# Single layers: band gap, ionisation energy and electron affinity

The table lists 19 single layers with their band gap, ionisation energy and electron affinity. All values come from PBEsol calculations run in GPAW. Before these calculations, the crystal structures had been relaxed. The method for that was r2SCAN.

```
crystal	band gap (eV)	ionisation energy (eV)	electron affinity (eV)
Ga2Te3	0.238	4.493	4.26
GeSnSe4	0.319	5.708	5.39
GaBi2SbTe6	0.327	5.141	4.81
As2Te3	0.522	4.594	4.07
ZrBr2	0.559	4.321	3.76
Zr3PtSeS7	0.628	6.177	5.55
Zr3TiS8	0.684	6.316	5.63
Zr2HfTiS8	0.704	6.306	5.60
Sb2Te3	0.706	4.736	4.03
Hf3TiS8	0.707	6.279	5.57
ZrHf2TiS8	0.719	6.292	5.57
HfBr2	0.848	4.215	3.37
Zr4SeS7	0.894	6.319	5.42
Bi2Te3	1.036	5.142	4.11
Pt2SnTe4S2	1.122	5.271	4.15
W2MoS6	1.573	5.798	4.22
Al3TeSeS	1.731	5.453	3.72
MnSb2F12	1.864	7.681	5.84
Bi2S2O	1.946	5.123	3.18
```

Put the electron affinity next to the ionisation energy. Where the electron affinity is larger, the ionisation energy is mostly higher as well. Ga2Te3 and Al3TeSeS break the pattern. The electron affinity of Ga2Te3 is larger: 4.26 eV against 3.72 eV. But its ionisation energy is lower: 4.493 eV against 5.453 eV. Take the 4 crystals that contain titanium as one group. Their ionisation energy averages 6.298 eV. Everything else averages 5.345 eV.